### Computed values for crystals of space group Pm-3n: formation energy and lattice parameter a

For 6 crystals of space group Pm-3n I ran rev-vdW-DF2 calculations in CP2K. The table shows the resulting formation energy and lattice parameter a.

\begin{tabular}{lrr}
\hline
crystal & formation energy (eV/atom) & a (Å) \\
\hline
Nb3Ir & -0.399 & 5.155 \\
Nb3Al & -0.168 & 5.194 \\
Nb3Au & -0.135 & 5.224 \\
Nb3In & 0.036 & 5.318 \\
Nb3Sn & -0.077 & 5.328 \\
Nb3Pb & 0.201 & 5.396 \\
\hline
\end{tabular}

Nb3Pb has the highest formation energy in the table at 0.201 eV/atom, and Nb3Ir has the lowest formation energy at -0.399 eV/atom. I see a tendency for a larger lattice parameter a to come with a higher formation energy, with a few entries that don't follow it. One case that doesn't fit is Nb3Sn compared with Nb3In. The lattice parameter a of Nb3Sn is 5.328 Å and that of Nb3In is 5.318 Å, but the formation energy of Nb3Sn (-0.077 eV/atom) is lower than the 0.036 eV/atom of Nb3In.